The table below lists the maximum shift of a host atom and defect formation energy of 7 titanium interstitials, all calculated with PET-OMAD-S in UPET.

```json
[
  {"crystal": "Ta2O5", "crystal structure": "Cmmm", "defect": "Ti interstitial, cell of 29 atoms", "max. shift of a host atom (Å)": 1.06, "defect formation energy (eV)": 0.5},
  {"crystal": "Ti5Se4", "crystal structure": "I4/m", "defect": "Ti interstitial, cell of 28 atoms", "max. shift of a host atom (Å)": 0.19, "defect formation energy (eV)": 0.7},
  {"crystal": "TiNbAlC", "crystal structure": "P-3m1", "defect": "Ti interstitial, cell of 33 atoms", "max. shift of a host atom (Å)": 2.52, "defect formation energy (eV)": 2.8},
  {"crystal": "Ti3Mo3P4C2", "crystal structure": "P-3m1", "defect": "Ti interstitial, cell of 49 atoms", "max. shift of a host atom (Å)": 1.80, "defect formation energy (eV)": 2.8},
  {"crystal": "Ti", "crystal structure": "fcc", "defect": "Ti interstitial, cell of 28 atoms", "max. shift of a host atom (Å)": 0.33, "defect formation energy (eV)": 2.8},
  {"crystal": "Hf3Ti3N4", "crystal structure": "R32", "defect": "Ti interstitial, cell of 41 atoms", "max. shift of a host atom (Å)": 1.61, "defect formation energy (eV)": 5.0},
  {"crystal": "TiMoC", "crystal structure": "P3m1", "defect": "Ti interstitial, cell of 28 atoms", "max. shift of a host atom (Å)": 0.21, "defect formation energy (eV)": 5.1}
]
```

Of the crystals in the table, the Ti interstitial in TiNbAlC has the largest maximum shift of a host atom, at 2.52 Å, and the Ti interstitial in Ti5Se4 the smallest, at 0.19 Å. The defect formation energy does not follow the maximum shift of a host atom in any recognisable way across this set. Here the defects carry no charge, and their energies assume that atoms are exchanged with the pure elements.